We calculated the electron affinity and band gap of 12 films with (110) faces with HSE06@PBE, using GPAW 26.7.0, and collected the results in the table. All structures had first been relaxed with a separate method, PBEsol.

```
crystal,crystal structure,film,electron affinity (eV),band gap (eV)
In2Ge2O7(110),C2/m,10.5 Å,5.374,3.443
GaAlN2(110),–,"10 Å, Al at the surface",3.268,1.819
RbCl(110),CsCl type,8.2 Å,1.004,5.447
CaCl2(110),fluorite,9.4 Å,1.377,5.893
ZnCdTe2(110),I-42d,6.7 Å,3.402,2.282
AgCl(110),rock salt,3.9 Å,3.959,3.214
InP(110),zinc blende,16.7 Å,3.909,1.655
MgSiN2(110),I-42d,11.4 Å,2.236,4.004
NaLiAl2Se4(110),C222_1,13.2 Å,2.677,3.442
Na2PS3(110),C2/m,16.7 Å,1.767,3.939
SrTe(110),rock salt,7.0 Å,2.491,1.732
CsBr(110),CsCl type,9.0 Å,1.067,4.947
```

CaCl2(110) has the largest band gap, 5.893 eV, and InP(110) the smallest, 1.655 eV. Crystals with a larger band gap mostly have a smaller electron affinity.

SrTe(110) and In2Ge2O7(110) break the rule: In2Ge2O7(110) has a larger band gap (3.443 eV against 1.732 eV) and still a larger electron affinity (5.374 eV against 2.491 eV). With 3.443 eV and 3.442 eV, In2Ge2O7(110) and NaLiAl2Se4(110) are close in band gap, yet their electron affinity is quite different, 5.374 eV and 2.677 eV.